## Band gap and effective electron mass for a set of crystals that contain cadmium

Listed: band gap and effective electron mass of 12 crystals that contain cadmium, computed with PBEsol+D3 in SIESTA 5.4.2. Prior to these calculations, all structures had been relaxed with PBEsol. Mean atomic masses are taken from the formulas, not from the calculations. With PBEsol+D3, calculated band gaps usually fall below measured values.

| crystal | band gap (eV) | electron mass (mₑ) | mean atomic mass (u) |
|---|---|---|---|
| CaCdF4 (C2/m) | 4.29 | 0.52 | 38 |
| Al2CdSe4 (I-4) | 2.17 | 0.18 | 69 |
| Ga2CdSe4 (I-4) | 1.49 | 0.13 | 81 |
| Zn6Cd2SeS7 (P3m1) | 1.42 | 0.16 | 58 |
| Mg2ZnCdO4 (Pm) | 1.18 | 0.24 | 36 |
| Cd7HgS8 (Cm) | 1.07 | 0.11 | 78 |
| MgZn2Cd3Te6 (P3m1) | 1.00 | 0.09 | 105 |
| In2CdSe4 (I-4) | 0.95 | 0.10 | 94 |
| Cd7HgTe8 (Cm) | 0.60 | 0.05 | 126 |
| MgCdHgTe3 (P3m1) | 0.56 | 0.05 | 120 |
| Cd7HgSe8 (Cm) | 0.50 | 0.05 | 101 |
| MgCdHgSe3 (P3m1) | 0.38 | 0.05 | 96 |

A larger band gap mostly goes with a larger effective electron mass here. The trend is not followed by Ga2CdSe4 and Mg2ZnCdO4. The band gap of Ga2CdSe4 is larger (1.49 eV, against 1.18 eV for Mg2ZnCdO4), while the effective electron mass of Ga2CdSe4, at 0.13 mₑ, is smaller than the 0.24 mₑ of Mg2ZnCdO4. The largest band gap is found for CaCdF4 (4.29 eV), the smallest for MgCdHgSe3 (0.38 eV). The mean band gap is 0.62 eV for the 5 crystals that contain mercury and 1.79 eV for all others. Down one group of the periodic table, the band gap shows no steady trend: Cd7HgS8 1.07 eV, Cd7HgSe8 0.50 eV, Cd7HgTe8 0.60 eV.